For 10 crystals that contain aluminium the density, density of states near the Fermi level and formation energy were computed with r2SCAN, using GPAW, and the results are listed below. Keep in mind that the average atomic mass is simply worked out from the formula and involves no calculation of the crystal.

| crystal | structure | density (g/cm³) | DOS within 0.2 eV of the Fermi level (states/eV per atom) | formation energy (eV/atom) | mean atomic mass (u) |
|---|---|---|---|---|---|
| MgAl2GeC | P3m1 | 3.5 | 0.1 | 0.10 | 32.6 |
| Ti2AlCu | P2_1/m | 5.1 | 0.7 | -0.22 | 46.6 |
| TiAl6W | Cmmm | 5.4 | 0.2 | -0.33 | 49.2 |
| Al3Pd2 | P-3m1 | 6.1 | 0.2 | -0.81 | 58.8 |
| TaAl5CuMo | P4/mmm | 6.6 | 0.4 | -0.27 | 59.4 |
| Ca4AlBi | P4mm | 3.3 | 0.7 | -0.48 | 66.0 |
| Al4Sb3As | Cmmm | 5.4 | 0.4 | 0.27 | 68.5 |
| Al2Ir | I4/mmm | 9.6 | 0.3 | -0.76 | 82.1 |
| TaAl | P3m1 | 10.0 | 0.7 | -0.04 | 104.0 |
| AlIr | CsCl type | 13.5 | 0.3 | -1.02 | 109.6 |

The density is highest for AlIr, with 13.5 g/cm³, and lowest for Ca4AlBi, with 3.3 g/cm³. If you compare mean atomic masses and densities, the crystals with the higher mean atomic masses mostly also have the higher densities. An example that does not fit is Ca4AlBi against TiAl6W: 66.0 u against 49.2 u in mean atomic mass, but 3.3 g/cm³ against 5.4 g/cm³ in density, so the density of Ca4AlBi is lower. The volume per atom explains why Ca4AlBi is less dense than TiAl6W despite its heavier atoms. In Ca4AlBi it is 33.2 Å³, in TiAl6W it is 15.1 Å³, and density is mean atomic mass divided by that volume.